### Point defects in crystals that contain tantalum, calculated change in volume per atom and gap between filled and empty levels

In the table below, 11 point defects in crystals that contain tantalum are listed together with their change in volume per atom and gap between filled and empty levels, which were calculated with PBEsol using the unnamed plane-wave code.

```
crystal    crystal structure                      defect  change in volume (%)  gap between filled and empty levels (eV)
TaTe4                 P4/mcc  Nb-doped, cell of 40 atoms                 -0.12                                       0.0
Ba2LaTaO6                R-3   F-doped, cell of 30 atoms                  0.78                                       0.0
ScTaO4                  P2/c                      25% Hf                  1.58                                       0.0
Li2TaNbO6                 R3  Ti-doped, cell of 40 atoms                 -0.50                                       0.0
Ta2NiO6             P4_2/mnm                      25% Cr                 -0.14                                       0.0
Ta3S5                     P1  Cl-doped, cell of 32 atoms                  0.27                                       0.0
TaInO4                  P2/c                     3.12% H                  0.47                                       0.1
Ta2O5                   Pmmn                    6.25% Cr                 -1.02                                       0.9
TaNbN2                Cmc2_1  Ti-doped, cell of 32 atoms                 -0.67                                       0.0
ScTaPb2O6               Amm2  In-doped, cell of 40 atoms                 -0.09                                       0.2
Ba4Ta2O9              P6_3/m  Nb-doped, cell of 30 atoms                 -0.08                                       4.0
```

The values of the gap between filled and empty levels and of the change in volume per atom show no evident relation to each other in this table.